Table of formation energy, density and mean nearest-neighbour distance, crystals of space group P4mm

Calculation setup: r2SCAN, code VASP. The table gives formation energy, density and mean nearest-neighbour distance for 11 crystals of space group P4mm. Unlike the other columns, mean atomic mass follows from the formula and was not calculated.

```
crystal      formation energy (eV/atom)  density (g/cm³)  mean atomic mass (u)  mean nearest-neighbour distance (Å)
KIn2SbC                           0.413              4.7                  80.5                                 2.59
Ca4ZnBi                          -0.477              3.7                  72.4                                 3.20
Nb2Mo2Si7Ge                      -0.399              6.3                  53.9                                 2.63
Be3Pb3Se4S2                      -0.372              6.1                  85.7                                 2.32
VInAg2O5                         -1.200              6.4                  51.3                                 2.05
BaCaTi2O6                        -3.437              5.0                  36.9                                 2.07
YCd2PC                           -0.109              5.9                  71.3                                 2.38
CuRuMo2                           0.220             10.4                  89.1                                 2.63
NaNbO3                           -2.777              4.4                  32.8                                 2.03
Ti5Al10Rh                        -0.525              4.1                  38.3                                 2.74
ZrHfPb2O6                        -2.800              9.0                  78.0                                 2.13
```

Formation energy tends to follow mean atomic mass: the entries with a higher mean atomic mass mostly show a higher formation energy. ZrHfPb2O6 goes against this: its mean atomic mass is higher than that of Nb2Mo2Si7Ge (78.0 u against 53.9 u), yet its formation energy is lower (-2.800 eV/atom against -0.399 eV/atom).